# Summary of mean nearest-neighbour distance, linear thermal expansion coefficient at 300 K and estimated Vickers hardness for crystals of space group I-4m2 that contain arsenic

Below are 7 crystals of space group I-4m2 that contain arsenic. Their mean nearest-neighbour distance, linear thermal expansion coefficient at 300 K and estimated Vickers hardness were calculated using PBEsol as implemented in VASP 6.6.1.

```json
[
  {"crystal": "AlGa2SbAs2", "mean nearest-neighbour distance (Å)": 2.501, "linear thermal expansion at 300 K (×10⁻⁶/K)": 5, "estimated Vickers hardness (GPa)": 6},
  {"crystal": "AlB2AsP2", "mean nearest-neighbour distance (Å)": 2.082, "linear thermal expansion at 300 K (×10⁻⁶/K)": 4, "estimated Vickers hardness (GPa)": 13},
  {"crystal": "Ga2InSbAs2", "mean nearest-neighbour distance (Å)": 2.540, "linear thermal expansion at 300 K (×10⁻⁶/K)": 6, "estimated Vickers hardness (GPa)": 5},
  {"crystal": "B3AsN2", "mean nearest-neighbour distance (Å)": 1.699, "linear thermal expansion at 300 K (×10⁻⁶/K)": 3, "estimated Vickers hardness (GPa)": 33},
  {"crystal": "In3As2P", "mean nearest-neighbour distance (Å)": 2.597, "linear thermal expansion at 300 K (×10⁻⁶/K)": 5, "estimated Vickers hardness (GPa)": 4},
  {"crystal": "Al2GaAsP2", "mean nearest-neighbour distance (Å)": 2.385, "linear thermal expansion at 300 K (×10⁻⁶/K)": 4, "estimated Vickers hardness (GPa)": 7},
  {"crystal": "Al3As2N", "mean nearest-neighbour distance (Å)": 2.213, "linear thermal expansion at 300 K (×10⁻⁶/K)": 5, "estimated Vickers hardness (GPa)": 7}
]
```

Of these crystals, In3As2P has the largest mean nearest-neighbour distance, at 2.597 Å, whilst B3AsN2 has the smallest mean nearest-neighbour distance, at 1.699 Å. In most cases a crystal with a larger mean nearest-neighbour distance has a lower estimated Vickers hardness.